Calculated density and mean nearest-neighbour distance of crystals that contain zirconium

This table holds calculated values for 9 crystals that contain zirconium. It gives their density and mean nearest-neighbour distance. SCAN in VASP was used. Mean atomic mass is fixed by the formula. It is not an output of the calculations.

| crystal | structure | density (g/cm³) | mean atomic mass (u) | mean nearest-neighbour distance (Å) |
|---|---|---|---|---|
| MgZrAl2O6 | P4/mmm | 4.7 | 26.5 | 1.9479 |
| CaZrAl2O6 | P4/mmm | 4.8 | 28.1 | 1.9641 |
| SrZrAl2O6 | P4/mmm | 5.5 | 32.9 | 1.9770 |
| BaZrAl2O6 | P4/mmm | 6.0 | 37.9 | 1.9957 |
| ZrO2 | I4_1/amd | 4.8 | 41.1 | 2.0711 |
| ZrTi2N3 | P-3m1 | 6.1 | 38.2 | 2.1582 |
| ZrVN2 | P4/mmm | 6.4 | 42.5 | 2.2182 |
| ZrTiTaSi6 | P2 | 6.0 | 54.3 | 2.5794 |
| ZrHg3 | Cu3Au type | 13.7 | 173.2 | 3.1005 |

Crystals with a larger mean nearest-neighbour distance mostly have a higher density. ZrO2 is an exception. Its mean nearest-neighbour distance is larger than that of SrZrAl2O6 (2.0711 Å against 1.9770 Å). But its density is lower: 4.8 g/cm³ against 5.5 g/cm³. Consider MgZrAl2O6 4.7 g/cm³, CaZrAl2O6 4.8 g/cm³, SrZrAl2O6 5.5 g/cm³, BaZrAl2O6 6.0 g/cm³. One element goes down a group from each crystal to the next. The density rises every time.